### Minimum optical phonon frequency, mean nearest-neighbour distance and c-axis phonon-limited resistivity at 300 K for crystals that contain lanthanum

The table lists minimum optical phonon frequency, mean nearest-neighbour distance and c-axis phonon-limited resistivity at 300 K for 10 crystals that contain lanthanum, calculated with PBEsol in the unnamed code. Mean atomic mass comes from the formula, not from the calculations.

| crystal | structure | min. optical phonon at Γ (cm⁻¹) | mean nearest-neighbour distance (Å) | c-axis phonon-limited resistivity at 300 K (μΩ cm) | mean atomic mass (u) |
|---|---|---|---|---|---|
| LaAl2Ge2 | P-3m1 | 100 | 2.6624 | 86.8 | 68 |
| LaAlGa | P-6m2 | 79 | 2.7788 | 80.1 | 79 |
| LaZnSi | P6_3/mmc | 102 | 2.6849 | 74.3 | 77 |
| La3Sb2S | P-3m1 | 75 | 3.0911 | 58.8 | 115 |
| LaCu2 | P6/mmm | 122 | 2.6776 | 26.7 | 89 |
| LaGe2 | I4_1/amd | 56 | 2.7587 | 25.5 | 95 |
| LaMg2Ge2 | P-3m1 | 107 | 2.7998 | 21.2 | 67 |
| LaHfN2 | R-3m | 104 | 2.3374 | 20.7 | 86 |
| LaZrN2 | R-3m | 123 | 2.3580 | 17.0 | 65 |
| LaCo2B2 | I4/mmm | 126 | 2.1825 | 15.6 | 56 |

As minimum optical phonon frequency rises, c-axis phonon-limited resistivity at 300 K mostly falls. LaAl2Ge2 and LaGe2 break the pattern. The minimum optical phonon frequency of LaAl2Ge2 is higher (100 cm⁻¹ against 56 cm⁻¹), but its c-axis phonon-limited resistivity at 300 K is higher (86.8 μΩ cm against 25.5 μΩ cm).